We calculated the isotopically pure lattice thermal conductivity at 300 K and lattice parameter c of 8 crystals of space group R-3c with PBEsol, using Quantum ESPRESSO, and collect the values below.

| crystal | lattice thermal conductivity at 300 K, single isotopes (W/(m K)) | c (Å) |
|---|---|---|
| TeO3 | 52 | 13.19 |
| AlBO3 | 41 | 13.75 |
| GaBO3 | 17 | 14.19 |
| MgCO3 | 16 | 14.93 |
| ScBO3 | 15 | 15.21 |
| InBO3 | 15 | 15.42 |
| CaGeO3 | 2 | 16.04 |
| CaSiO3 | 5 | 16.18 |

Of all entries, TeO3 has the highest isotopically pure lattice thermal conductivity at 300 K, 52 W/(m K), and CaGeO3 the lowest, 2 W/(m K). Crystals with a larger lattice parameter c mostly have a lower isotopically pure lattice thermal conductivity at 300 K. An exception appears between CaSiO3 (lattice parameter c 16.18 Å, isotopically pure lattice thermal conductivity at 300 K 5 W/(m K)) and CaGeO3 (lattice parameter c 16.04 Å, isotopically pure lattice thermal conductivity at 300 K 2 W/(m K)). The lattice parameter c is larger for CaSiO3, but its isotopically pure lattice thermal conductivity at 300 K is higher. Going down the group in the series AlBO3 41 W/(m K), GaBO3 17 W/(m K), InBO3 15 W/(m K), the isotopically pure lattice thermal conductivity at 300 K decreases at every step.